Calculated surface energy, mean nearest-neighbour distance and net spin moment per atom of films that contain magnesium

The table lists the surface energy, mean nearest-neighbour distance and net spin moment per atom of 6 films that contain magnesium, calculated with PBE in VASP 6.6.1.

```
crystal        crystal structure    film  surface energy (J/m²)  mean nearest-neighbour distance (Å)  net moment per atom (μB)
MgFeB4(11-20)             P6/mmm   9.0 Å                   1.76                                1.914                      0.24
MgNiO2(10-10)               R-3m   5.2 Å                   1.57                                1.957                      0.33
MgMn2Ir(100)                Ama2   4.5 Å                   1.34                                2.590                      2.15
MgCu2O3(100)                Pmmn   8.1 Å                   0.69                                1.906                      0.00
EuMg(110)              CsCl type  11.3 Å                   0.62                                3.386                      3.64
MgMnS2(010)                   Cm   3.6 Å                   0.35                                2.386                      1.25
```

At 3.64 μB, the net spin moment per atom of EuMg(110) is the largest. At 0.00 μB, that of MgCu2O3(100) is the smallest. Sorted by mean nearest-neighbour distance, the crystals stand in exactly the same order as sorted by net spin moment per atom.